Values of surface energy, band gap and density of states near the Fermi level for 9 films with (11-20) faces follow. They were calculated with PBEsol in VASP 6.6.1.

| crystal | crystal structure | film | surface energy (J/m²) | band gap (eV) | DOS within 0.2 eV of the Fermi level (states/eV per atom) |
|---|---|---|---|---|---|
| Hf2HC(11-20) | R-3m | 8.2 Å | 2.945 | 0.00 | 0.530 |
| TaNbN(11-20) | P3m1 | 4.7 Å | 2.904 | 0.00 | 0.761 |
| V2SiC(11-20) | R-3m | 8.6 Å | 2.616 | 0.00 | 0.774 |
| Ni6Pt(11-20) | R-3m | 5.1 Å | 2.454 | 0.00 | 1.986 |
| NiPt(11-20) | R-3m | 5.4 Å | 2.412 | 0.00 | 1.828 |
| VMoN2(11-20) | P-6m2 | 5.7 Å | 2.391 | 0.00 | 0.604 |
| WN(11-20) | WC type | 5.7 Å | 2.014 | 0.00 | 0.337 |
| TiAl2Ni3(11-20) | P-3m1 | 8.2 Å | 1.946 | 0.00 | 0.585 |
| NaPrS2(11-20) | R-3m | 8.1 Å | 0.785 | 0.00 | 1.609 |

Surface energy and density of states near the Fermi level show no clear relation in this table.